Here we collect the lattice parameter b, mean nearest-neighbour distance and lattice parameter c of 6 crystals of space group Ibam. Every value was calculated with SevenNet-l3i5, using SevenNet 0.13.0.

| crystal | b (Å) | mean nearest-neighbour distance (Å) | c (Å) |
|---|---|---|---|
| Rb2MnTe2 | 14.9383 | 3.16 | 7.16 |
| Rb2MnS2 | 13.2498 | 2.82 | 6.46 |
| Rb2MnSe2 | 14.0329 | 2.97 | 6.71 |
| Na3AgS2 | 12.6306 | 2.60 | 7.03 |
| Sr2ZnBi2 | 13.9472 | 3.03 | 7.03 |
| Y2Br3N | 13.5142 | 2.59 | 6.32 |

The mean nearest-neighbour distance ranges from 2.59 Å for Y2Br3N up to 3.16 Å for Rb2MnTe2. As a rule of thumb, the mean nearest-neighbour distance tends to be larger where the lattice parameter b is larger. There are exceptions. Not all crystals follow this pattern. The lattice parameter b is larger for Rb2MnSe2 (14.0329 Å) than for Sr2ZnBi2 (13.9472 Å), whereas the mean nearest-neighbour distance of Rb2MnSe2 (2.97 Å) is smaller than that of Sr2ZnBi2 (3.03 Å). Rb2MnS2 2.82 Å, Rb2MnSe2 2.97 Å, Rb2MnTe2 3.16 Å: along this series, where one element moves down its group, the mean nearest-neighbour distance rises at every step.